# Data on crystals of two elements: elastic constant C12, maximum zone-centre phonon frequency without LO shift, Young's modulus and elastic constant C11

Each of the 8 crystals of two elements below appears with its elastic constant C12, maximum zone-centre phonon frequency without LO shift, Young's modulus and elastic constant C11, computed with PET-OMat-S in UPET.

```
crystal           C12 (GPa)  max. phonon at Γ, no LO shift (cm⁻¹)  Young's modulus (GPa)  C11 (GPa)
InPd4 (P-6m2)         106.6                                   201                  82.80        144
Ga2S3 (R-3c)           74.9                                   342                  62.63        135
PtRu4 (I4/mmm)         81.3                                   234                 369.41        530
NbMo2 (P4/mmm)        147.5                                   252                 216.66        383
CrW4 (R-3m)           190.0                                   253                 329.88        443
HfCu3 (P6_3/mmc)      122.8                                   207                  74.81        157
Ti5Co11 (P4mm)        129.5                                   314                 177.33        212
YZn (CsCl type)        38.6                                   137                  81.97         88
```

- On the whole, the Young's modulus follows the elastic constant C11, with a higher elastic constant C11 usually accompanied by a higher Young's modulus.
- For Ga2S3 and YZn, the tendency is reversed. Although Ga2S3 has the higher elastic constant C11 (135 GPa against 88 GPa), its Young's modulus of 62.63 GPa is lower than that of YZn, 81.97 GPa.
- At 369.41 GPa, the Young's modulus of PtRu4 is the highest in the table, while Ga2S3 has the lowest, 62.63 GPa.